**A table of crystals of space group Amm2: minimum optical phonon frequency and Debye temperature**

For each of 8 crystals of space group Amm2, the table gives the minimum optical phonon frequency and Debye temperature, computed with PET-OMat-S using the UPET 0.3.1 code.

```
crystal	min. optical phonon at Γ (cm⁻¹)	elastic Debye temperature (K)
NbVTe5	14	164.6
Ga4SbAs2P	43	307.8
ZrNbAg2	55	253.8
ZrNbCu2	94	190.3
Al3NiCuRu	99	365.9
Zr2HfAl3Ni3	104	377.6
CoNi2B3	135	664.4
GdScSi2	146	390.2
```

As a loose trend, the minimum optical phonon frequency is higher in those crystals whose Debye temperature is higher. The trend is not without exceptions. The Debye temperature of Ga4SbAs2P is higher than that of ZrNbCu2, 307.8 K compared with 190.3 K, but the minimum optical phonon frequency of Ga4SbAs2P is lower: 43 cm⁻¹ against 94 cm⁻¹. The 3 crystals that contain niobium have a mean Debye temperature of 202.9 K, against 421.2 K for the rest. For Debye temperature, CoNi2B3 sits at the upper end of the table with 664.4 K and NbVTe5 at the lower end with 164.6 K.